## Crystals that contain arsenic: density and mean nearest-neighbour distance

For 11 crystals that contain arsenic I calculated the density and mean nearest-neighbour distance with MACE-MPA-0, using MACE 0.3.16. The results are in the table below. I took the mean atomic mass straight from the formula, not from the calculations. Calculations of this kind don't show whether all of these crystals can be made. Some of them exist only on paper.

```
crystal       structure  mean atomic mass (u)  density (g/cm³)  mean nearest-neighbour distance (Å)
AlGaIn2AsN3        P3m1                    55            5.712                                2.059
InAg5AsO6          P312                    63            7.559                                2.085
ZnCdSn2As4          I-4                    89            5.343                                2.564
Al4AsPN2             Pm                    30            3.227                                2.036
LaYCo4Au4As4         Pm                   111           10.600                                2.531
Mn2AsPO8           Amm2                    29            3.945                                1.679
NbAs            WC type                    84            7.936                                2.622
Al8As7P              Cm                    48            3.477                                2.451
GdAs          rock salt                   116            7.502                                2.951
Bi2SbAs5Te6          Pm                   120            6.646                                2.836
EuPdPtAs2        P4/nmm                   121           10.052                                2.685
```

The highest density in the table belongs to LaYCo4Au4As4 (10.600 g/cm³), the lowest to Al4AsPN2 (3.227 g/cm³). Sorting by mean atomic mass puts the crystals roughly, but not exactly, in order of rising density. One case against the trend: for Bi2SbAs5Te6 the mean atomic mass is 120 u and the density is 6.646 g/cm³, for NbAs the mean atomic mass is 84 u and the density is 7.936 g/cm³. The higher mean atomic mass here comes with the lower density. Bi2SbAs5Te6 is less dense than NbAs even though its atoms are heavier. The reason is that they take up more room, with a volume per atom of 29.981 Å³ against 17.557 Å³. Density is mean atomic mass over volume per atom, so the larger volume outweighs the extra mass. The 3 crystals that contain phosphorus have a mean density of 3.550 g/cm³. The others average 7.669 g/cm³. The mean atomic mass hardly separates Bi2SbAs5Te6 (120 u) from EuPdPtAs2 (121 u). The density does: 6.646 g/cm³ against 10.052 g/cm³.